Table of maximum gap near the Fermi level, change in volume per atom and distance to the site's neighbours for point defects in crystals that contain silicon

The table lists the maximum gap near the Fermi level, change in volume per atom and distance to the site's neighbours of 7 point defects in crystals that contain silicon, calculated with MS2 in GPAW 26.7.0.

| crystal | crystal structure | defect | max. gap near the Fermi level (eV) | change in volume (%) | mean distance to neighbours (Å) |
|---|---|---|---|---|---|
| Si3Sn | P2/m | 16.7% P | 0.22 | -1.742 | 2.47 |
| SiGe7 | P3m1 | 3.57% Ga | 0.28 | 0.004 | 2.43 |
| Si3Ge4Sn | Amm2 | 25% Sb, +2.4% biaxial strain in the (001) plane | 0.34 | 3.274 | 2.67 |
| Si | R-3m | Sb-doped, −2.4% biaxial strain in the (111) plane, cell of 32 atoms | 0.55 | 1.032 | 2.53 |
| Si2GeC3 | P3m1 | Ga-doped, cell of 24 atoms | 0.83 | 1.315 | 2.06 |
| SiC | P6_3mc | 16.7% N | 1.27 | -1.414 | 1.87 |
| TiSiO4 | F-43m | 25% F | 3.62 | 8.079 | 1.87 |

Across the table, a larger maximum gap near the Fermi level generally occurs with a smaller distance to the site's neighbours. Compared with Si3Sn with 16.7% P, Si3Ge4Sn with 25% Sb has a larger maximum gap near the Fermi level (0.34 eV versus 0.22 eV) and yet a larger distance to the site's neighbours (2.67 Å versus 2.47 Å). TiSiO4 with 25% F has the largest maximum gap near the Fermi level (3.62 eV) and Si3Sn with 16.7% P the smallest maximum gap near the Fermi level (0.22 eV).